### Formation energy, density and volume per atom of crystals that contain magnesium, calculated values

For 12 crystals that contain magnesium, we calculated the formation energy, density and volume per atom with PBE, using GPAW 26.7.0. The results are given below.

```
crystal               formation energy (eV/atom)  density (g/cm³)  volume per atom (Å³)
MgPd (CsCl type)                         −0.7200             6.70                  16.2
MgAgSb (P4/nmm)                          −0.1404             6.20                  22.7
MgZn5Hg2Te8 (P3m1)                       −0.4259             5.80                  31.7
MgCu2Si (P6_3/mmc)                       −0.0280             5.14                  14.5
Mg4SiSn3N8 (P3m1)                        −0.3630             4.57                  13.5
MgGeAs2 (I-42d)                          −0.2736             4.01                  25.5
Li2Mg3As2Se (P4/mmm)                     −0.7072             3.45                  19.0
MgF2 (Pa-3)                              −3.4481             3.29                  10.5
MgB2C2 (P-3m1)                           −0.0097             3.11                   7.5
LiMg2Ge (F-43m)                          −0.1228             2.79                  19.1
MgSi2GeP4 (I-4)                          −0.1636             2.73                  21.0
Mg14AlBi (P-6m2)                         −0.0094             2.62                  22.8
```

The volume per atom spans from 7.5 Å³ for MgB2C2 to 31.7 Å³ for MgZn5Hg2Te8. Ordering the crystals by formation energy does not produce a recognizable trend in the volume per atom.